Hafnium-doped crystals compared by change in volume per atom and substitution energy

The following table collects calculated change in volume per atom and substitution energy for 11 hafnium-doped crystals. We obtain them with PBE in the unnamed code.

```
crystal      crystal structure                      defect  change in volume (%)  substitution energy (eV)
Ta3Ru5B2                P4/mbm  Hf-doped, cell of 40 atoms                   0.4                     -0.29
Ti3Ta3Si2C4               P3m1  Hf-doped, cell of 48 atoms                   0.5                     -0.28
W                          bcc  Hf-doped, cell of 32 atoms                   0.7                     -0.16
Zr2Ni                   I4/mcm  Hf-doped, cell of 24 atoms                  -0.1                      0.01
NbCrW2P2                  P4mm  Hf-doped, cell of 24 atoms                   1.1                      0.04
Ti3WC4                    R-3m  Hf-doped, cell of 32 atoms                   1.5                      0.22
Ti2Si3Ge                    C2  Hf-doped, cell of 36 atoms                   1.2                      0.26
V5SiB2                  I4/mcm  Hf-doped, cell of 32 atoms                   2.4                      0.98
YPtSb             half-Heusler  Hf-doped, cell of 24 atoms                  -0.7                      1.39
YScTa2O8                    P2  Hf-doped, cell of 48 atoms                   0.2                      1.74
YAuGe                   P6_3mc  Hf-doped, cell of 24 atoms                  -1.5                      1.79
```

The change in volume per atom ranges from -1.5 % for Hf-doped YAuGe to 2.4 % for Hf-doped V5SiB2. Across the table, the change in volume per atom and the substitution energy vary without any evident connection. Crystals that contain yttrium, 3 in this table, reach a mean change in volume per atom of -0.7 %, while the others average 1.0 %. The defects are neutral, and their energies refer to atoms exchanged with the pure elements.